Collected below are the reflectance at 589 nm, refractive index at 193 nm and extinction coefficient at 193 nm of 12 crystals of two elements, obtained from PBEsol calculations carried out with GPAW 26.7.0. The column for mean atomic mass stands apart from the others, being derived from the formula rather than calculated.

```
crystal	structure	mean atomic mass (u)	reflectance at 589 nm (%)	refractive index at 193 nm	extinction coefficient at 193 nm
PbSe2	Pbcn	122	40	0.8	1.7
CdTe	P3_121	120	43	1.1	2.0
IrPb	NiAs type	200	57	1.1	2.1
Ni3Pt	Cu3Au type	93	68	1.4	1.7
HgSe	P6_3/mmc	140	32	1.5	1.6
MgP4	P2_1/c	30	37	1.7	2.8
CaF2	fluorite	26	4	1.7	0.0
MgO	rock salt	20	8	2.1	0.3
PbO2	rutile	80	20	2.1	0.8
RuSi2	P4/mmm	52	38	2.2	2.9
Ga2S3	Cc	47	24	2.3	2.0
SiC	P3m1	20	23	4.0	2.0
```

No crystal in the table exceeds Ni3Pt in reflectance at 589 nm (68 %), and none falls below CaF2 (4 %). The table shows a general tendency for the reflectance at 589 nm to rise with the mean atomic mass, even if individual crystals depart from it. A comparison of HgSe with Ni3Pt runs the other way. With 140 u against 93 u, the mean atomic mass of HgSe is higher, while its reflectance at 589 nm, 32 % against 68 %, is lower.